Band gap, electron affinity, ionisation energy and surface energy in films with (100) faces that contain oxygen, calculated values

Below are 15 films with (100) faces that contain oxygen. For each, the table gives band gap, electron affinity, ionisation energy and surface energy as calculated with PBEsol in GPAW.

| crystal | crystal structure | film | band gap (eV) | electron affinity (eV) | ionisation energy (eV) | surface energy (J/m²) |
|---|---|---|---|---|---|---|
| CsCNO(100) | Pnma | 7.8 Å | 4.417 | 1.29 | 5.705 | 0.09 |
| SnPbOF2(100) | Pmmn | 8.0 Å | 2.587 | 3.32 | 5.910 | 0.28 |
| LaTaSi2O8(100) | I-4m2 | 10.3 Å | 3.034 | 3.97 | 7.005 | 0.49 |
| HfTiO4(100) | Pmn2_1 | 7.8 Å | 3.941 | 3.47 | 7.411 | 0.54 |
| MgAs2O6(100) | P4_2/mnm | 8.9 Å | 1.754 | 6.44 | 8.199 | 0.62 |
| Nb2SeCO2(100) | P2_1 | 5.4 Å | 0.990 | 4.24 | 5.229 | 0.82 |
| TiO2(100) | rutile | 9.2 Å | 2.420 | 5.29 | 7.709 | 0.83 |
| TiSiO4(100) | Cmmm | 9.4 Å | 0.741 | 6.78 | 7.518 | 0.93 |
| ZrHfO4(100) | I-4m2 | 8.0 Å | 3.902 | 2.87 | 6.768 | 1.03 |
| NbPO5(100) | P4/nmm | 6.5 Å | 2.696 | 5.36 | 8.053 | 1.10 |
| HfWO4(100) | P2_1 | 9.8 Å | 0.311 | 4.26 | 4.574 | 1.28 |
| Hf3SiO8(100) | Cmmm | 9.9 Å | 1.774 | 4.67 | 6.440 | 1.34 |
| Sr2MgWO6(100) | I4/m | 11.1 Å | 1.868 | 3.60 | 5.471 | 1.38 |
| TaAlO4(100) | C2/m | 17.4 Å | 3.704 | 3.95 | 7.651 | 1.57 |
| SiO2(100) | P2_1 | 13.1 Å | 1.687 | 4.79 | 6.480 | 1.81 |

A larger electron affinity mostly goes with a smaller band gap in this table. Compare NbPO5(100) with Nb2SeCO2(100). NbPO5(100) has the larger electron affinity (5.36 eV against 4.24 eV), but its band gap is larger (2.696 eV against 0.990 eV). CsCNO(100) has the largest band gap in the table, 4.417 eV. HfWO4(100) has the smallest band gap, 0.311 eV.